## Ionisation energy and band gap computed for films that contain lithium

Calculated quantities: ionisation energy and band gap. Set: 7 films that contain lithium. Method: PBE. Program: CP2K 2026.2.

| crystal | crystal structure | film | ionisation energy (eV) | band gap (eV) |
|---|---|---|---|---|
| LiNiO2(100) | C2/m | 4.8 Å | 6.7 | 0.3 |
| Li2PdO2(010) | Immm | 7.6 Å | 4.1 | 0.8 |
| Li2CuO2(010) | Immm | 5.6 Å | 4.1 | 1.4 |
| LiAgF2(110) | I-42d | 9.2 Å | 6.3 | 1.9 |
| LiNbO3(11-20) | R3c | 10.4 Å | 6.7 | 3.1 |
| LiTaO3(0001) | R-3 | 9.7 Å | 6.9 | 4.6 |
| LiCl(110) | – | 7 Å, Li at the surface | 6.8 | 5.2 |

The ionisation energy is almost equal for LiNbO3(11-20) (6.7 eV) and LiCl(110) (6.8 eV). The band gap, however, differs clearly: 3.1 eV against 5.2 eV. The data show a tendency for a higher ionisation energy to go with a larger band gap. Compare LiNiO2(100) (ionisation energy 6.7 eV, band gap 0.3 eV) with Li2CuO2(010) (ionisation energy 4.1 eV, band gap 1.4 eV). Here the crystal with the higher ionisation energy has the smaller band gap.